The table below lists the shear modulus, bulk modulus and formation energy of 11 crystals that contain indium, calculated with SevenNet-0 in SevenNet. Mean atomic masses are included for reference. They follow from the formula and are not outputs of the calculations.

```
crystal              shear modulus (GPa)  mean atomic mass (u)  bulk modulus (GPa)  formation energy (eV/atom)
Sc5InN6 (C2/m)                     102.1                 35.30               190.9                       -1.60
YSc4AlInN7 (Cm)                    100.0                 36.33               192.4                       -1.45
YAlIn2N4 (Cmmm)                     79.2                 50.19               188.5                       -0.54
BaSrIn2O5 (Cc)                      40.7                 59.40                95.6                       -2.12
Zn2In2O5 (P6_3/mmc)                 40.6                 48.93               136.6                       -1.48
Al3InBP5 (Cm)                       33.3                 36.14                88.8                       -0.38
La6InHgC2 (P4/mmm)                  20.0                117.29                59.4                       -0.36
AlIn5As3N3 (Cm)                     15.7                 72.32                60.6                       -0.06
InCu3O2 (Pmma)                      13.0                 56.24                74.6                       -0.52
La3ScIn4 (I4mm)                     10.4                115.12                47.5                       -0.49
Li7InO4 (C2/m)                       9.7                 18.95                40.5                       -1.43
```

No crystal in the table exceeds the shear modulus of Sc5InN6, which is 102.1 GPa, and none falls below that of Li7InO4, which is 9.7 GPa. In general, the bulk modulus is higher where the shear modulus is higher, with some exceptions. The tendency does not hold for La6InHgC2 and InCu3O2: with 20.0 GPa the shear modulus of La6InHgC2 is higher than the 13.0 GPa of InCu3O2, while the bulk modulus of La6InHgC2, 59.4 GPa, is lower than that of InCu3O2, 74.6 GPa. The 4 crystals that contain nitrogen have a mean shear modulus of 74.2 GPa, compared with 24.0 GPa for the remaining ones.